Crystals of space group I-42m: elastic constant C33 and maximum zone-centre phonon frequency without LO shift

We calculated the elastic constant C33 and maximum zone-centre phonon frequency without LO shift of 8 crystals of space group I-42m with GFN1-xTB, using tblite 0.8.0. The table collects the results.

| crystal | C33 (GPa) | max. phonon at Γ, no LO shift (cm⁻¹) |
|---|---|---|
| In4SbAsP2 | 72.70 | 321.60 |
| In4AsP3 | 83.74 | 341.81 |
| Ga4SbAs2P | 86.28 | 300.68 |
| Ga4SbAsP2 | 90.95 | 304.26 |
| Al4As3P | 93.69 | 395.62 |
| Al4SbAsP2 | 94.50 | 394.13 |
| InB3P4 | 190.39 | 633.04 |
| B4AsP3 | 296.40 | 763.34 |

The elastic constant C33 ranges from 72.70 GPa for In4SbAsP2 up to 296.40 GPa for B4AsP3. Crystals with a higher maximum zone-centre phonon frequency without LO shift mostly have a higher elastic constant C33 too. In4SbAsP2 and Ga4SbAs2P go against this. In4SbAsP2 has the higher maximum zone-centre phonon frequency without LO shift, 321.60 cm⁻¹ to 300.68 cm⁻¹, while its elastic constant C33 of 72.70 GPa is lower than the 86.28 GPa of Ga4SbAs2P. In Al4SbAsP2 94.50 GPa, Ga4SbAsP2 90.95 GPa, In4SbAsP2 72.70 GPa, one element moves down its group and the elastic constant C33 decreases step by step.